**Point defects in crystals that contain gallium compared by maximum shift of a host atom and outward shift of the neighbours**

Each row of the table belongs to one of 10 point defects in crystals that contain gallium and shows its maximum shift of a host atom and outward shift of the neighbours, as UPET calculates them with PET-OMat-S+D3(BJ).

| crystal | crystal structure | defect | max. shift of a host atom (Å) | mean outward shift of neighbours (Å) |
|---|---|---|---|---|
| GaIn3Se4 | P3m1 | In-on-Ga antisite (site 2 of 2), cell of 48 atoms | 0.153 | 0.15 |
| Al2GaSb2As | Imm2 | Sb-on-As antisite, cell of 30 atoms | 0.156 | 0.15 |
| CrGaO3 | R32 | Ga-on-Cr antisite, cell of 40 atoms | 0.032 | -0.01 |
| Ga2O3 | R-3c | O vacancy, cell of 39 atoms | 0.348 | -0.11 |
| Al3GaP2N2 | Pm | P vacancy (next to 4 Al), cell of 31 atoms | 0.312 | -0.12 |
| AlGaInP3 | Imm2 | P vacancy (next to 2 Al and 2 Ga), cell of 29 atoms | 0.182 | -0.16 |
| Ga4Se3S | P3m1 | S vacancy, cell of 31 atoms | 0.195 | -0.19 |
| GaS | P6_3/mmc | S vacancy, +0.8% biaxial strain in the (0001) plane, cell of 31 atoms | 0.205 | -0.20 |
| Ga4SeS3 | P3m1 | S vacancy (site 2 of 3), −2.4% biaxial strain in the (0001) plane, cell of 31 atoms | 0.236 | -0.23 |
| GaSe | – | Ga vacancy, sheet, cell of 35 atoms | 1.193 | -0.62 |

The maximum shift of a host atom and the outward shift of the neighbours tend to move in opposite directions: a larger maximum shift of a host atom usually comes with a smaller outward shift of the neighbours. The tendency does not hold for the O vacancy in Ga2O3 and the S vacancy in Ga4Se3S. Although the O vacancy in Ga2O3 has a larger maximum shift of a host atom (0.348 Å against 0.195 Å), its outward shift of the neighbours is larger than that of the S vacancy in Ga4Se3S (-0.11 Å against -0.19 Å).